## Mean nearest-neighbour distance, maximum zone-centre phonon frequency without LO shift and density of crystals of space group C2/m that contain oxygen

The table below lists mean nearest-neighbour distance, maximum zone-centre phonon frequency without LO shift and density for 13 crystals of space group C2/m that contain oxygen. These are calculated values, obtained with MACE-MPA-0 using MACE.

```json
[
  {"crystal": "Sr2HfTaO6", "mean nearest-neighbour distance (Å)": 2.1557, "max. phonon at Γ, no LO shift (cm⁻¹)": 688.47, "density (g/cm³)": 7.672},
  {"crystal": "Sr4RhSbO8", "mean nearest-neighbour distance (Å)": 2.1477, "max. phonon at Γ, no LO shift (cm⁻¹)": 669.46, "density (g/cm³)": 5.646},
  {"crystal": "ZrHf2VO8", "mean nearest-neighbour distance (Å)": 2.1336, "max. phonon at Γ, no LO shift (cm⁻¹)": 639.59, "density (g/cm³)": 8.146},
  {"crystal": "Sr2ZrRuO6", "mean nearest-neighbour distance (Å)": 2.1326, "max. phonon at Γ, no LO shift (cm⁻¹)": 715.37, "density (g/cm³)": 5.710},
  {"crystal": "La4AlCuO8", "mean nearest-neighbour distance (Å)": 2.0996, "max. phonon at Γ, no LO shift (cm⁻¹)": 640.60, "density (g/cm³)": 6.625},
  {"crystal": "In4GeO8", "mean nearest-neighbour distance (Å)": 2.0288, "max. phonon at Γ, no LO shift (cm⁻¹)": 671.38, "density (g/cm³)": 5.961},
  {"crystal": "TaNb3O8", "mean nearest-neighbour distance (Å)": 2.0206, "max. phonon at Γ, no LO shift (cm⁻¹)": 614.91, "density (g/cm³)": 6.674},
  {"crystal": "Hf2In2O7", "mean nearest-neighbour distance (Å)": 2.0079, "max. phonon at Γ, no LO shift (cm⁻¹)": 823.95, "density (g/cm³)": 6.757},
  {"crystal": "Mg2TiGeO6", "mean nearest-neighbour distance (Å)": 1.9678, "max. phonon at Γ, no LO shift (cm⁻¹)": 676.32, "density (g/cm³)": 4.522},
  {"crystal": "TiSiSn2O8", "mean nearest-neighbour distance (Å)": 1.8926, "max. phonon at Γ, no LO shift (cm⁻¹)": 777.35, "density (g/cm³)": 5.620},
  {"crystal": "Al2FeRuO6", "mean nearest-neighbour distance (Å)": 1.8774, "max. phonon at Γ, no LO shift (cm⁻¹)": 740.05, "density (g/cm³)": 4.058},
  {"crystal": "LuYSi2O7", "mean nearest-neighbour distance (Å)": 1.7504, "max. phonon at Γ, no LO shift (cm⁻¹)": 1049.99, "density (g/cm³)": 4.990},
  {"crystal": "BaWP2O8", "mean nearest-neighbour distance (Å)": 1.6890, "max. phonon at Γ, no LO shift (cm⁻¹)": 1101.64, "density (g/cm³)": 4.705}
]
```

The maximum zone-centre phonon frequency without LO shift is highest for BaWP2O8, with 1101.64 cm⁻¹, and lowest for TaNb3O8, with 614.91 cm⁻¹. If you compare maximum zone-centre phonon frequencies without LO shift and mean nearest-neighbour distances, the crystals with the higher maximum zone-centre phonon frequencies without LO shift mostly have the smaller mean nearest-neighbour distances. An example that does not fit is Sr2HfTaO6 against TaNb3O8: 688.47 cm⁻¹ against 614.91 cm⁻¹ in maximum zone-centre phonon frequency without LO shift, but 2.1557 Å against 2.0206 Å in mean nearest-neighbour distance, so the mean nearest-neighbour distance of Sr2HfTaO6 is larger. Keep in mind that these results say nothing about whether each crystal can be made. Some of them exist only on paper.